For 6 crystals of space group C2/m I computed the formation energy and band gap using PW91 as implemented in VASP. The values are collected below.

\begin{tabular}{lrr}
\hline
crystal & formation energy (eV/atom) & band gap (eV) \\
\hline
Ti4ZnAu & -0.2654 & 0.0 \\
Hf4ZnAu & -0.3149 & 0.0 \\
CdPb5Te6 & -0.3939 & 0.6 \\
NaAuBr3 & -0.8164 & 0.4 \\
RbAuBr3 & -0.9732 & 0.7 \\
Sc2Al2InN5 & -1.1260 & 1.5 \\
\hline
\end{tabular}

There is a tendency for the formation energy to be lower in crystals whose band gap is larger, but it does not hold for every pair. CdPb5Te6 does not fit this: its band gap is larger than that of NaAuBr3 (0.6 eV against 0.4 eV), yet its formation energy is higher (-0.3939 eV/atom against -0.8164 eV/atom).